The table lists 8 crystals that contain magnesium. For each, the elastic constant C13, Debye temperature and mean nearest-neighbour distance come from r2SCAN calculations run in the unnamed code.

```
crystal    structure  C13 (GPa)  elastic Debye temperature (K)  mean nearest-neighbour distance (Å)
Mg2Cd3S5       I-4m2         53                         257.72                               2.4898
MgSn2Sb2        R-3m         27                         224.12                               2.9726
Mg3Te2Se        P3m1         26                         214.14                               2.6835
MgSiN2         I-42d        161                         877.34                               1.8357
MgZnGe2O6         R3         92                         617.21                               1.8948
MgCdO2          P3m1         90                         344.58                               2.0226
YMgAg          P-62m         40                         210.59                               2.9235
Mg2SiSnN4        I-4        134                         637.89                               1.8822
```

The mean nearest-neighbour distance and the Debye temperature mostly run opposite: where the mean nearest-neighbour distance is larger, the Debye temperature tends to be lower. Compare MgSn2Sb2 with Mg3Te2Se: mean nearest-neighbour distance 2.9726 Å against 2.6835 Å, Debye temperature 224.12 K against 214.14 K. The mean nearest-neighbour distance of MgSn2Sb2 is larger, and still its Debye temperature is higher. MgSn2Sb2 has the largest mean nearest-neighbour distance in the table (2.9726 Å). The smallest mean nearest-neighbour distance belongs to MgSiN2 (1.8357 Å).